We calculated the density of states near the Fermi level and Fermi velocity of 12 crystals of two elements with r2SCAN+rVV10 in VASP 6.6.1. The results are collected in the table. The crystal structures were relaxed beforehand with PBEsol. Only the chemical formula is needed for the mean atomic mass, so it is not a result of the calculations.

| crystal | structure | mean atomic mass (u) | DOS within 0.2 eV of the Fermi level (states/eV per atom) | mean Fermi velocity (×10⁵ m/s) |
|---|---|---|---|---|
| LuS | rock salt | 103.52 | 0.390 | 9.9 |
| AgW3 | Cmmm | 164.85 | 0.574 | 5.6 |
| FeCo | CsCl type | 57.39 | 0.373 | 6.3 |
| YNi | CsCl type | 73.80 | 0.596 | 7.0 |
| PdTe | NiAs type | 117.01 | 0.483 | 5.9 |
| Cu3Pt | C2/m | 96.43 | 0.338 | 7.2 |
| V2N | CdI2 type | 38.63 | 0.545 | 4.1 |
| InPt3 | Cu3Au type | 175.01 | 0.708 | 4.2 |
| AlAg | WC type | 67.43 | 0.216 | 10.4 |
| CoSb | NiAs type | 90.35 | 0.587 | 5.4 |
| W2N | CdI2 type | 127.23 | 0.590 | 5.0 |
| MnCo3 | P4/mmm | 57.93 | 0.759 | 2.9 |

In this set, AlAg has the lowest density of states near the Fermi level, 0.216 states/eV per atom, and MnCo3 the highest, 0.759 states/eV per atom. In general, the density of states near the Fermi level is lower where the Fermi velocity is higher. YNi and V2N run against this tendency. The Fermi velocity is 7.0 ×10⁵ m/s for YNi and 4.1 ×10⁵ m/s for V2N, but the density of states near the Fermi level of YNi, 0.596 states/eV per atom, is higher than that of V2N, 0.545 states/eV per atom.